# Crystals that contain cobalt: density and mean nearest-neighbour distance

The table lists the density and mean nearest-neighbour distance of 17 crystals that contain cobalt, calculated with EAM in LAMMPS. The formula alone fixes the mean atomic mass, so this column does not depend on the calculations.

\begin{tabular}{lrrrr}
\hline
crystal & structure & density (g/cm³) & mean atomic mass (u) & mean nearest-neighbour distance (Å) \\
\hline
FeCo & C2/m & 8.39 & 57.39 & 2.446 \\
Fe4Co & I4/mmm & 8.09 & 56.46 & 2.468 \\
Ta4CoNi & I422 & 14.94 & 140.24 & 2.575 \\
CoCu3 & Cu3Au type & 8.90 & 62.39 & 2.544 \\
Co10NiPd5 & Pm & 9.86 & 73.76 & 2.533 \\
Ta7Co6 & R-3m & 14.18 & 124.63 & 2.577 \\
Fe2CoNi & Imm2 & 8.44 & 57.33 & 2.512 \\
Co2Ni9Pt & P4/mmm & 10.48 & 70.10 & 2.486 \\
Fe4CoNi & Pm & 8.17 & 56.83 & 2.459 \\
Fe2Co2Ni2PdPt & R3m & 11.11 & 81.06 & 2.519 \\
Fe2Co3Ni3Pd & P31m & 9.04 & 63.44 & 2.503 \\
Fe7Co4Ni3 & P4/mmm & 8.32 & 57.34 & 2.458 \\
TiCo2 & cubic Laves & 7.00 & 55.24 & 2.543 \\
FeCo3Pt3Mo & Pmm2 & 14.56 & 114.23 & 2.600 \\
CoMo & R-3m & 9.16 & 77.44 & 2.670 \\
CoCu & I4\_1/amd & 8.90 & 61.24 & 2.524 \\
Co2CuAg3 & P2/m & 9.65 & 84.17 & 2.636 \\
\hline
\end{tabular}

In most cases, a crystal with a higher mean atomic mass also shows a larger mean nearest-neighbour distance. Co2Ni9Pt runs against this tendency: its mean atomic mass is higher than that of TiCo2 (70.10 u against 55.24 u), yet its mean nearest-neighbour distance is smaller (2.486 Å against 2.543 Å). Ta4CoNi and CoMo also break the tendency: Ta4CoNi has the higher mean atomic mass, 140.24 u against 77.44 u, but its mean nearest-neighbour distance of 2.575 Å is smaller than the 2.670 Å of CoMo.